**Results for crystals that contain aluminium: mean nearest-neighbour distances**

Runs with PET-OMAD-S in UPET give the mean nearest-neighbour distances of 9 crystals that contain aluminium shown below. The mean atomic mass is not a calculated result. It follows from the formula.

```
crystal,mean atomic mass (u),mean nearest-neighbour distance (Å)
Al3Ni2Ru (P-3m1),49.9,2.50
AlIn3As4 (Amm2),83.9,2.55
Al2GaInN4 (Cm),36.8,1.93
Li2Al3AgTe6 (P31m),80.7,2.74
AlIn5As2P4 (Cm),72.9,2.49
Al3Sb2N (P3m1),56.4,2.28
Al2GaP3 (I-4m2),36.1,2.36
Al2InAsP2 (Cm),50.9,2.41
Al3GaInSb5 (Cm),87.4,2.67
```

The largest mean nearest-neighbour distance belongs to Li2Al3AgTe6 (2.74 Å), the smallest to Al2GaInN4 (1.93 Å). Crystals with a larger mean nearest-neighbour distance tend to have a higher mean atomic mass as well. Compare Al3Ni2Ru with Al3Sb2N: the mean nearest-neighbour distance of Al3Ni2Ru is larger at 2.50 Å (against 2.28 Å), but its mean atomic mass of 49.9 u is lower than the 56.4 u of Al3Sb2N. The mean atomic mass of Al3Ni2Ru, 49.9 u, differs clearly from that of AlIn5As2P4, 72.9 u, although their mean nearest-neighbour distances are close (2.50 Å and 2.49 Å). Not every crystal here is known to be makeable. Calculations of this kind cannot settle that, and some of the structures exist only on paper.